**Calculated density of states near the Fermi level and volume per atom of crystals of space group Cm**

Here we collect 9 crystals of space group Cm. For each one the table gives the density of states near the Fermi level and volume per atom, calculated with LDA using CP2K.

| crystal | DOS within 0.2 eV of the Fermi level (states/eV per atom) | volume per atom (Å³) |
|---|---|---|
| Zr3GeSn2 | 0.38 | 20.758 |
| Ti2As3P2Br3 | 0.53 | 21.243 |
| TiAl4Co2 | 0.62 | 12.767 |
| Si2GeC | 0.10 | 14.621 |
| Al5CoCu | 0.35 | 13.690 |
| Ti2As3P2Cl3 | 0.59 | 19.755 |
| B2SbN | 0.25 | 12.222 |
| Ti2As3P2I3 | 0.40 | 23.931 |
| Sb2As2Te3Se3 | 0.07 | 26.707 |

- Knowing the density of states near the Fermi level of one of these crystals tells you little about its volume per atom.
- TiAl4Co2 comes out on top in density of states near the Fermi level, at 0.62 states/eV per atom, while Sb2As2Te3Se3 sits at the bottom with 0.07 states/eV per atom.
- Replacing one element by the next heavier member of its group lowers the density of states near the Fermi level at each step: Ti2As3P2Cl3 0.59 states/eV per atom, Ti2As3P2Br3 0.53 states/eV per atom, Ti2As3P2I3 0.40 states/eV per atom.
- The mean density of states near the Fermi level is 0.54 states/eV per atom for the 4 crystals that contain titanium and 0.23 states/eV per atom for all others.